For 15 crystals that contain titanium, the table gives the density and volume per atom. The values come from calculations with PBEsol, carried out in the unnamed plane-wave code. The mean atomic mass is not a result of the calculations. It follows directly from the formula.

<table>
<tr><th>crystal</th><th>structure</th><th>density (g/cm³)</th><th>mean atomic mass (u)</th><th>volume per atom (Å³)</th></tr>
<tr><td>Ti3In</td><td>P6_3/mmc</td><td>6.14</td><td>64.6</td><td>17.458</td></tr>
<tr><td>TiCr2</td><td>P6_3/mmc</td><td>6.47</td><td>50.6</td><td>12.989</td></tr>
<tr><td>ZrTiNb2N4</td><td>I-4m2</td><td>7.49</td><td>47.6</td><td>10.556</td></tr>
<tr><td>Ti2MnFeO6</td><td>R3</td><td>4.96</td><td>30.3</td><td>10.125</td></tr>
<tr><td>ZrHfTi3MoN6</td><td>Cm</td><td>8.05</td><td>49.4</td><td>10.204</td></tr>
<tr><td>HfTi2Te3</td><td>P-62c</td><td>8.54</td><td>109.5</td><td>21.303</td></tr>
<tr><td>Ti3Ag</td><td>P6_3/mmc</td><td>6.31</td><td>62.9</td><td>16.541</td></tr>
<tr><td>TiSiC2</td><td>P-4m2</td><td>3.57</td><td>25.0</td><td>11.623</td></tr>
<tr><td>ZrTi2WGe4</td><td>I-4m2</td><td>7.89</td><td>82.7</td><td>17.388</td></tr>
<tr><td>Ti3Sb</td><td>P6_3/mmc</td><td>6.44</td><td>66.3</td><td>17.114</td></tr>
<tr><td>Ti3Nb3Al2C4</td><td>P-3m1</td><td>5.67</td><td>43.7</td><td>12.795</td></tr>
<tr><td>Ti3AlN4</td><td>R-3m</td><td>5.18</td><td>28.3</td><td>9.081</td></tr>
<tr><td>Sr2TiPtO6</td><td>I4/m</td><td>7.16</td><td>51.4</td><td>11.919</td></tr>
<tr><td>TiAl5</td><td>R-3c</td><td>3.17</td><td>30.5</td><td>15.978</td></tr>
<tr><td>Zr3Ti2NbN6</td><td>C2/m</td><td>6.98</td><td>45.5</td><td>10.829</td></tr>
</table>

Among these crystals, HfTi2Te3 reaches the largest volume per atom. The crystal with the smallest volume per atom is Ti3AlN4. On the whole, the crystals with the higher mean atomic mass are also those with the larger volume per atom. The tendency does not hold for ZrHfTi3MoN6 and TiAl5. Although the mean atomic mass is higher for ZrHfTi3MoN6, at 49.4 u compared with 30.5 u, its volume per atom of 10.204 Å³ is smaller than the 15.978 Å³ of TiAl5. A further exception appears when ZrTiNb2N4 is compared with TiSiC2. Here ZrTiNb2N4 shows the higher mean atomic mass (47.6 u against 25.0 u). Yet its volume per atom of 10.556 Å³ is smaller than the 11.623 Å³ found for TiSiC2. A mean volume per atom of 10.168 Å³ holds for the 4 crystals that contain nitrogen. The rest have a mean of 15.021 Å³.